For 9 crystals that contain arsenic, the bulk modulus, volume per atom and formation energy come from calculations with PET-OMAD-S in UPET. The table collects them. The mean atomic mass is not a result of the calculations. It follows from the formula.

| crystal | bulk modulus (GPa) | volume per atom (Å³) | formation energy (eV/atom) | mean atomic mass (u) |
|---|---|---|---|---|
| Na3AsSe2S2 (P2_1) | 24.09 | 22.942 | -0.7171 | 46 |
| Ag2AsPN4 (I-4) | 162.10 | 11.846 | 0.2018 | 47 |
| Ga3InAsN3 (Cm) | 88.17 | 16.246 | -0.1156 | 55 |
| In4B2AsP5 (Cm) | 80.70 | 20.297 | -0.0741 | 59 |
| Ca3SbAs (Pmm2) | 29.94 | 35.145 | -0.9132 | 63 |
| Ga3As2P (P3m1) | 68.33 | 21.805 | -0.3301 | 65 |
| Ga3In2As2P3 (R3m) | 65.78 | 23.255 | -0.2626 | 68 |
| TaNbMo2As8 (Cm) | 136.96 | 17.139 | -0.4352 | 89 |
| ZnPbAsP (I2_12_12_1) | 56.81 | 24.822 | 0.0466 | 95 |

In general, a higher bulk modulus goes with a smaller volume per atom. ZnPbAsP and Na3AsSe2S2 go against this. ZnPbAsP has a higher bulk modulus (56.81 GPa against 24.09 GPa), yet its volume per atom is larger (24.822 Å³ against 22.942 Å³). Of all crystals in the table, Ag2AsPN4 has the highest bulk modulus and Na3AsSe2S2 the lowest.